Formation energy and mean nearest-neighbour distance of crystals that contain tantalum

The values in this table are calculated formation energy and mean nearest-neighbour distance for 15 crystals that contain tantalum, obtained with r2SCAN as implemented in the unnamed plane-wave code.

| crystal | formation energy (eV/atom) | mean nearest-neighbour distance (Å) |
|---|---|---|
| Ta8Pd (I4/mmm) | -0.091 | 2.8328 |
| Ta5W (Cmmm) | -0.026 | 2.8109 |
| TaNbW2 (F-43m) | -0.063 | 2.7921 |
| TaInRu2 (Heusler) | -0.431 | 2.7406 |
| TiTaSi2 (Pmmm) | -0.385 | 2.5894 |
| Ta3WSi8 (C2) | -0.117 | 2.5221 |
| TaSiGe4Pb2 (P-42m) | 0.452 | 2.5167 |
| Ta8B3C (P422) | -0.489 | 2.4439 |
| TaAlMoC (P-6m2) | -0.401 | 2.3025 |
| Ta5Nb3C8 (R-3m) | -0.727 | 2.2267 |
| TaNb5N6 (P-62m) | -1.336 | 2.2228 |
| TiTa2CN2 (P-6m2) | -1.078 | 2.1995 |
| Ta3C2 (P-3m1) | -0.652 | 2.1782 |
| Mg2TaO3 (P-3m1) | -2.482 | 2.0955 |
| YTiTa2O8 (C2) | -3.278 | 1.9518 |

- Crystals with a higher formation energy mostly have a larger mean nearest-neighbour distance as well.
- The tendency does not hold for TaSiGe4Pb2 and Ta8Pd. Although the formation energy of TaSiGe4Pb2, 0.452 eV/atom, is higher than that of Ta8Pd, -0.091 eV/atom, its mean nearest-neighbour distance of 2.5167 Å is smaller than the 2.8328 Å of Ta8Pd.
- Of all entries, Ta8Pd has the largest mean nearest-neighbour distance (2.8328 Å) and YTiTa2O8 the smallest (1.9518 Å).